Each row of the table is one of 11 point defects in crystals that contain arsenic, with its defect formation energy and maximum gap near the Fermi level as obtained from LDA calculations in GPAW 26.7.0.

```
crystal,crystal structure,defect,defect formation energy (eV),max. gap near the Fermi level (eV)
InAs,zinc blende,"As-on-In antisite, cell of 32 atoms",1.3,0.283
AlGaInAs3,Pmm2,"In vacancy (site 1 of 2), cell of 23 atoms",3.3,0.304
Si3As4,P-43m,"Si vacancy, cell of 27 atoms",1.1,0.333
Al2InSb2As,I-4m2,"Sb-on-Al antisite, cell of 30 atoms",1.5,0.354
GaAlAs2,Cm,"As vacancy (site 4 of 4), cell of 35 atoms",3.6,0.436
AlGa4As5,Cm,"Ga-on-As antisite (site 1 of 5), cell of 30 atoms",2.1,0.525
AlBAs2,R3m,"As vacancy (next to 1 Al and 3 B), cell of 27 atoms",3.8,0.623
GaBAsP,R3m,"P vacancy, −1.2% biaxial strain in the (0001) plane, cell of 27 atoms",1.8,0.691
Al3Ga4As7,Cm,"Al vacancy (site 1 of 3), cell of 27 atoms",3.8,0.783
Al2AsP,P-4m2,"Li interstitial, cell of 65 atoms",0.0,1.077
Al6As5P,P3m1,"P-on-As antisite (site 4 of 5), cell of 36 atoms",-0.3,1.277
```

If only the 3 crystals that contain phosphorus are considered, the mean defect formation energy is 0.5 eV. The remaining crystals give a mean of 2.6 eV. There is no clear connection here between the maximum gap near the Fermi level and the defect formation energy.

The defect energies are given for neutral defects, with atoms exchanged with the pure elements.